## Table of band gaps, crystals that contain titanium

Set: 7 crystals that contain titanium. Quantities: band gaps. Source: PBE+U calculations in Quantum ESPRESSO 7.5. Relaxation of the structures preceded these runs and used PBE. The column of mean atomic mass needs no calculation. The formula fixes it.

```
crystal             band gap (eV)  mean atomic mass (u)
Ti3Bi4O12 (I4/mmm)            1.5                    62
TiSnPb2O6 (P4mm)              2.1                    68
TiSnPb2O6 (R3m)               2.5                    68
Sr2HfTiO6 (I4/m)              3.0                    50
HfTi3O8 (P2)                  3.0                    38
Rb3TiF7 (P4/mbm)              3.3                    40
TiO2 (Pnma)                   3.4                    27
```

In most cases, where the band gap is larger, the mean atomic mass is lower. The trend fails for TiSnPb2O6 (R3m) against Ti3Bi4O12. Band gap: 2.5 eV and 1.5 eV. Mean atomic mass: 68 u and 62 u. The mean atomic mass of TiSnPb2O6 (R3m) is higher despite the larger band gap. The band gap spans from 1.5 eV for Ti3Bi4O12 to 3.4 eV for TiO2.